# Density of states near the Fermi level and Fermi velocity across crystals of three elements

For 12 crystals of three elements the density of states near the Fermi level and Fermi velocity were computed with r2SCAN, using the unnamed code, and the results are listed below. For the structures themselves, a relaxation with PBEsol was done first, and these calculations start from it. The mean atomic mass is listed for reference. It is fixed by the formula rather than computed.

| crystal | structure | mean atomic mass (u) | DOS within 0.2 eV of the Fermi level (states/eV per atom) | mean Fermi velocity (×10⁵ m/s) |
|---|---|---|---|---|
| ZnSnTe2 | Cm | 109.8 | 0.2 | 7.663 |
| Al2CuIr | P4/mmm | 77.4 | 0.3 | 7.290 |
| TaSiC2 | R-3m | 58.3 | 0.2 | 7.005 |
| Hf2CN | P-3m1 | 95.7 | 0.3 | 5.975 |
| CoCuAg | P3m1 | 76.8 | 0.6 | 4.943 |
| TaMnB2 | Amm2 | 64.4 | 0.3 | 4.110 |
| CoRuSi2 | P4/mmm | 54.0 | 0.4 | 4.058 |
| HfVN2 | P-6m2 | 64.4 | 0.6 | 3.814 |
| Ti2InCu | I4/mmm | 68.5 | 1.2 | 3.588 |
| TiAlCu | I4mm | 46.1 | 0.6 | 3.267 |
| FeCoNi | Imm2 | 57.8 | 0.8 | 3.170 |
| TiCoIr2 | P4mm | 122.8 | 0.9 | 2.783 |

Looking at the Fermi velocity, the range runs from 2.783 ×10⁵ m/s for TiCoIr2 up to 7.663 ×10⁵ m/s for ZnSnTe2. The density of states near the Fermi level and the Fermi velocity broadly run in opposite directions here. A higher density of states near the Fermi level usually means a lower Fermi velocity, though not in every case.

CoCuAg and CoRuSi2 are a case where the trend breaks. Although CoCuAg has the higher density of states near the Fermi level, at 0.6 states/eV per atom versus 0.4 states/eV per atom, its Fermi velocity is higher, at 4.943 ×10⁵ m/s versus 4.058 ×10⁵ m/s. The mean Fermi velocity is 3.213 ×10⁵ m/s for the 3 crystals that contain titanium and 5.336 ×10⁵ m/s for all the others.